Calculated volume per atom, formation energy and density of crystals of space group R3m that contain nitrogen

Listed here are volume per atom, formation energy and density for 14 crystals of space group R3m that contain nitrogen. The values were obtained from calculations with r2SCAN in VASP. The mean atomic mass was obtained from the formula, not from the calculations.

| crystal | volume per atom (Å³) | formation energy (eV/atom) | density (g/cm³) | mean atomic mass (u) |
|---|---|---|---|---|
| In5Sb4N | 31.2 | 0.020 | 5.7 | 107.5 |
| HgNO3 | 13.8 | -0.153 | 6.3 | 52.5 |
| AlGa4As3N2 | 17.7 | -0.306 | 5.2 | 55.9 |
| KNO3 | 14.9 | -1.066 | 2.2 | 20.2 |
| Ti4VC2N3 | 9.6 | -1.490 | 5.4 | 30.8 |
| Sc2AlIn2N5 | 11.3 | -1.066 | 6.1 | 41.7 |
| GaIn3N4 | 14.6 | -0.195 | 6.7 | 58.8 |
| Ti3Nb2V2N7 | 9.6 | -1.508 | 6.5 | 37.8 |
| LiNO3 | 11.0 | -0.930 | 2.1 | 13.8 |
| Sc2Ga2InN5 | 10.9 | -0.914 | 6.3 | 41.4 |
| ZnSnN2 | 13.6 | -0.002 | 6.5 | 53.0 |
| NaNO3 | 11.8 | -0.983 | 2.4 | 17.0 |
| GaIn6As6N | 26.1 | -0.178 | 5.6 | 87.3 |
| Zr3HfCN3 | 12.2 | -1.793 | 8.6 | 63.3 |

Where the mean atomic mass is higher, the volume per atom is usually larger too. An exception is seen for Sc2AlIn2N5 and KNO3: Sc2AlIn2N5 has the higher mean atomic mass of the two (41.7 u against 20.2 u), yet its volume per atom is smaller (11.3 Å³ against 14.9 Å³). A second departure is seen between Ti3Nb2V2N7 and NaNO3. The mean atomic mass is higher for Ti3Nb2V2N7 (37.8 u) than for NaNO3 (17.0 u), whereas the volume per atom is smaller for Ti3Nb2V2N7 (9.6 Å³) than for NaNO3 (11.8 Å³).